# Table of elastic constant C13, maximum zone-centre phonon frequency without LO shift and Young's modulus for crystals of space group R-3m

Here we list elastic constant C13, maximum zone-centre phonon frequency without LO shift and Young's modulus for 12 crystals of space group R-3m. The calculations used PBEsol and were run in the unnamed code.

\begin{tabular}{lrrr}
\hline
crystal & C13 (GPa) & max. phonon at Γ, no LO shift (cm⁻¹) & Young's modulus (GPa) \\
\hline
Nb2Fe3Mo & 186.80 & 317 & 275.20 \\
Ga4InN5 & 92.11 & 622 & 333.20 \\
K4CdP2 & 8.24 & 344 & 22.46 \\
Sc2GeTe & 53.70 & 250 & 105.54 \\
Pt3Ru2 & 181.76 & 270 & 323.27 \\
ZrTa6C7 & 204.99 & 689 & 553.66 \\
CuAgSn & 60.54 & 202 & 67.64 \\
TaNbC2 & 213.62 & 672 & 542.79 \\
K4PCl & 6.65 & 221 & 15.68 \\
SnPb6S7 & 46.44 & 234 & 83.92 \\
GaIn4N5 & 96.28 & 559 & 226.22 \\
Li5Zr2 & 13.94 & 407 & 34.18 \\
\hline
\end{tabular}

Among these crystals, the maximum zone-centre phonon frequency without LO shift of ZrTa6C7 is highest, at 689 cm⁻¹. The maximum zone-centre phonon frequency without LO shift of CuAgSn is lowest, at 202 cm⁻¹. In most cases, the Young's modulus is higher where the maximum zone-centre phonon frequency without LO shift is higher. This is a tendency, not a rule. K4CdP2 is an exception. Its maximum zone-centre phonon frequency without LO shift is higher than that of Sc2GeTe (344 cm⁻¹ against 250 cm⁻¹). Yet its Young's modulus is lower: 22.46 GPa against 105.54 GPa.